Values: maximum gap near the Fermi level, change in volume per atom and distance to the site's neighbours of 12 point defects in crystals that contain germanium, obtained from rev-vdW-DF2 calculations run in VASP.

| crystal | crystal structure | defect | max. gap near the Fermi level (eV) | change in volume (%) | mean distance to neighbours (Å) |
|---|---|---|---|---|---|
| GeSb2S4 | R3m | B-doped, cell of 28 atoms | 0.29 | 1.9 | 1.830 |
| GeSiC2 | P-6m2 | Ga-doped, cell of 36 atoms | 1.29 | 0.4 | 1.861 |
| GeSnO2 | P4/nmm | F-doped, cell of 32 atoms | 0.64 | -1.6 | 2.343 |
| GeS | Pnma | 12.5% Al | 0.33 | -1.0 | 2.389 |
| GeSnSe2 | Pmn2_1 | 12.5% Al | 0.32 | -2.1 | 2.514 |
| Ge4S3O | Pm | 6.25% In | 0.92 | 1.1 | 2.601 |
| ScGe2SbTe5 | P3m1 | 5% P | 0.31 | -1.9 | 2.757 |
| Ge2SeS | Pmn2_1 | 12.5% Cl | 0.57 | -0.6 | 2.768 |
| Ge2Sb2Te5 | P-3m1 | 12.5% Hf | 0.59 | -0.6 | 2.912 |
| Ge4SnTe4S | R3m | Se-doped, cell of 30 atoms | 0.58 | -1.0 | 2.936 |
| Sc2Ge2Te5 | P-3m1 | 5% Sb | 0.55 | -0.6 | 2.942 |
| GeSb2Te3S | R3m | I-doped, cell of 28 atoms | 0.29 | 3.6 | 3.158 |

Here distance to the site's neighbours and maximum gap near the Fermi level vary without a clear connection.